### Density of states near the Fermi level and defect formation energy of point defects in crystals that contain aluminium

For 9 point defects in crystals that contain aluminium, the density of states near the Fermi level and defect formation energy are given in the following table. The values were obtained from calculations with LDA in Quantum ESPRESSO 7.5.

| crystal | crystal structure | defect | DOS within 0.4 eV of the Fermi level (states/eV per atom) | defect formation energy (eV) |
|---|---|---|---|---|
| ZrHfAl | Ima2 | Zr vacancy, cell of 23 atoms | 0.9 | 3.23 |
| AlInSbN | R3m | F interstitial, cell of 29 atoms | 0.2 | -3.58 |
| AlCo2Pb2 | P-3m1 | Co vacancy, cell of 29 atoms | 0.8 | -0.13 |
| Ti4AlInC2 | P-6m2 | In vacancy, cell of 31 atoms | 0.5 | 2.54 |
| NbAlN2 | R-3m | Nb vacancy, cell of 27 atoms | 0.2 | 3.10 |
| Al3Rh2Ir | Cmmm | Rh-on-Al antisite (next to 2 Ir and 6 Rh), cell of 24 atoms | 0.4 | 2.89 |
| Al2Ga2PN3 | Pmm2 | Al vacancy (next to 2 N), cell of 31 atoms | 0.1 | 3.13 |
| Zr2AlC | P6_3/mmc | Zr vacancy, cell of 31 atoms | 0.5 | 5.96 |
| AlIr | CsCl type | N interstitial, cell of 33 atoms | 0.2 | 2.70 |

A clear link between density of states near the Fermi level and defect formation energy is not apparent in this set of crystals. The highest defect formation energy in the table is found for the Zr vacancy in Zr2AlC (5.96 eV), and the lowest defect formation energy for the F interstitial in AlInSbN (-3.58 eV).

All defects considered here are neutral. Their energies refer to atoms exchanged with the pure elements.